# Calculated density and volume per atom of crystals that contain hafnium

For a first look at crystals that contain hafnium, the table shows the density and volume per atom of 8 of them, as calculated with HISS in the unnamed code. The mean atomic mass is worked out from the formula, not from the calculations.

```
crystal       structure  density (g/cm³)  mean atomic mass (u)  volume per atom (Å³)
MgHfN2             P3m1             7.78                    58                 12.31
ZrHfTiAlN          Pmma             7.54                    72                 15.79
HfTa2SiC4          P3m1             9.58                    77                 13.36
HfMoSi            P-62m            10.29                   101                 16.27
HfMnIrGe          F-43m            14.24                   125                 14.53
Hf3TaSiC           Aem2            13.15                   126                 15.92
Hf6Ta2Si2GeC         C2            12.81                   131                 17.00
HfTe            WC type            11.02                   153                 23.06
```

The volume per atom runs from 12.31 Å³ for MgHfN2 up to 23.06 Å³ for HfTe. There is a tendency here: a higher mean atomic mass usually goes along with a larger volume per atom. The trend is not followed by HfTa2SiC4 and ZrHfTiAlN. The mean atomic mass of HfTa2SiC4 is higher (77 u, against 72 u for ZrHfTiAlN), while the volume per atom of HfTa2SiC4, at 13.36 Å³, is smaller than the 15.79 Å³ of ZrHfTiAlN.